This table holds calculated values for 12 crystals of space group R3m. It gives their basal-plane Drude plasma energy, degree of spin polarisation near the Fermi level and net spin moment per atom. PBE in VASP was used.

| crystal | basal-plane Drude plasma energy (eV) | degree of spin polarisation (%) | net moment per atom (μB) |
|---|---|---|---|
| TiCrCN | 4.72 | 42.76 | 0.49 |
| Ti2AlCo | 3.15 | 13.28 | 0.06 |
| Al3CoAg | 6.17 | 34.01 | 0.20 |
| AlNiCu3 | 5.94 | 18.71 | 0.05 |
| Al2CoCu | 5.43 | 46.77 | 0.24 |
| Co2Cu2Pt | 6.43 | 66.80 | 0.70 |
| CoNi2Pd | 6.32 | 73.18 | 0.83 |
| NbCrCN | 4.68 | 26.40 | 0.48 |
| CoNi2Pt | 6.64 | 72.44 | 0.82 |
| AlCoCu2 | 5.07 | 42.55 | 0.28 |
| Co2Cu2Ag | 6.57 | 66.49 | 0.67 |
| ZrCrCN | 4.38 | 52.70 | 0.60 |

Crystals with a higher degree of spin polarisation near the Fermi level mostly have a higher basal-plane Drude plasma energy. One exception is ZrCrCN. It has a higher degree of spin polarisation near the Fermi level than AlNiCu3 (52.70 % against 18.71 %), but a lower basal-plane Drude plasma energy (4.38 eV against 5.94 eV). The mean basal-plane Drude plasma energy is 4.59 eV for the crystals that contain chromium. There are 3 of them. The mean for all other crystals is 5.75 eV. The basal-plane Drude plasma energy ranges from 3.15 eV for Ti2AlCo to 6.64 eV for CoNi2Pt.